# Change in volume per atom and distance to the site's neighbours of point defects in crystals that contain sulfur

The table lists the change in volume per atom and distance to the site's neighbours of 11 point defects in crystals that contain sulfur, which we calculate with PBE in the unnamed plane-wave code.

| crystal | crystal structure | defect | change in volume (%) | mean distance to neighbours (Å) |
|---|---|---|---|---|
| ZnCdSeS | P3m1 | Cu-doped, cell of 36 atoms | -1.1 | 2.41 |
| Zn2SeS | P3m1 | Br-doped, +1% biaxial strain in the (0001) plane, cell of 36 atoms | 0.9 | 2.72 |
| ZnS | P6_3mc | 6.25% In | 3.0 | 2.60 |
| Ge4SeS3 | Cm | In-doped, cell of 32 atoms | 1.3 | 2.89 |
| Ge4Te3S | Cm | Br-doped, cell of 32 atoms | 1.0 | 2.98 |
| ReMoTe2S2 | Imm2 | W-doped, cell of 24 atoms | 0.0 | 2.36 |
| NbAu3Se3S | R3m | Ta-doped, cell of 32 atoms | 0.3 | 2.47 |
| MnS | R-3m | Fe-doped, cell of 28 atoms | -0.8 | 2.52 |
| Zn2Cd2SeS3 | P3m1 | Br-doped, cell of 32 atoms | 3.5 | 2.82 |
| ZnCd5SeS5 | P3m1 | Cu-doped, cell of 48 atoms | -1.6 | 2.35 |
| Mg4Te3S | P3m1 | As-doped, cell of 32 atoms | -1.5 | 2.61 |

The largest change in volume per atom belongs to Br-doped Zn2Cd2SeS3, with 3.5 %. At the other end, the change in volume per atom of Cu-doped ZnCd5SeS5 is smallest, with -1.6 %. The data show a broad trend in which the distance to the site's neighbours is larger where the change in volume per atom is larger. W-doped ReMoTe2S2 departs from this trend: its change in volume per atom is larger than that of As-doped Mg4Te3S (0.0 % against -1.5 %), yet its distance to the site's neighbours is smaller (2.36 Å against 2.61 Å). ZnS with 6.25% In also departs from the trend. It has the larger change in volume per atom (3.0 % against 0.9 % for Br-doped Zn2SeS), yet its distance to the site's neighbours is smaller (2.60 Å against 2.72 Å).